# Crystals of four elements: mean nearest-neighbour distance, bulk modulus and elastic constant C33

For 12 crystals of four elements, the mean nearest-neighbour distance, bulk modulus and elastic constant C33 were calculated with MACE-MPA-0+D3(BJ) in MACE 0.3.16 and are given in the table.

```
crystal       structure  mean nearest-neighbour distance (Å)  bulk modulus (GPa)  C33 (GPa)
Y2AlInN4            R3m                                2.279                 184     364.18
KLaAu4O8            I-4                                2.108                  90     228.76
HfCd2GeO6            R3                                1.995                 171     210.66
ErYV2O8             I-4                                1.853                 146     204.31
Al4SbAsP2           R3m                                2.402                  86     150.91
ScGaIn2As4         P3m1                                2.578                  57     113.55
In4SbAs2P          P3m1                                2.637                  56     106.09
AlGa2In2Sb5         R3m                                2.700                  50      95.21
Cd3Hg2SeS4          R3m                                2.557                  54      84.23
Mg3Cd3Se5S         P3m1                                2.565                  47      74.80
Mg2Cd4Te3Se3       P3m1                                2.681                  41      63.09
Li2HgSiTe4        I-42m                                2.603                  30      36.92
```

The largest mean nearest-neighbour distance in the table belongs to AlGa2In2Sb5 (2.700 Å), the smallest to ErYV2O8 (1.853 Å). The tendency is clear but not strict: a larger mean nearest-neighbour distance usually means a lower bulk modulus. The tendency fails for In4SbAs2P and Mg3Cd3Se5S. Although In4SbAs2P has the larger mean nearest-neighbour distance (2.637 Å against 2.565 Å), its bulk modulus is higher (56 GPa against 47 GPa). AlGa2In2Sb5 and Li2HgSiTe4 also break the trend. AlGa2In2Sb5 has the larger mean nearest-neighbour distance, 2.700 Å against 2.603 Å, yet its bulk modulus is higher than that of Li2HgSiTe4, 50 GPa against 30 GPa.